# Mean nearest-neighbour distance and Poisson's ratio of crystals of space group Pnma

The table lists 12 crystals of space group Pnma. For each crystal it gives the mean nearest-neighbour distance and Poisson's ratio. All values were calculated with PBEsol in VASP.

```
crystal,mean nearest-neighbour distance (Å),Poisson's ratio
HfNiSi,2.44,0.249
YGaO3,2.03,0.304
MgGeO3,1.93,0.255
HfPdSi,2.55,0.268
BaCl2,3.08,0.332
AgAsS,2.32,0.391
LaGe,2.89,0.257
PtSi,2.42,0.325
AlPt,2.53,0.333
HfPtSi,2.55,0.274
Mg2Ge,2.71,0.303
Li2S,2.41,0.257
```

The highest Poisson's ratio belongs to AgAsS, with 0.391. The lowest belongs to HfNiSi, with 0.249. There is no clear trend of the mean nearest-neighbour distance with the Poisson's ratio in this table.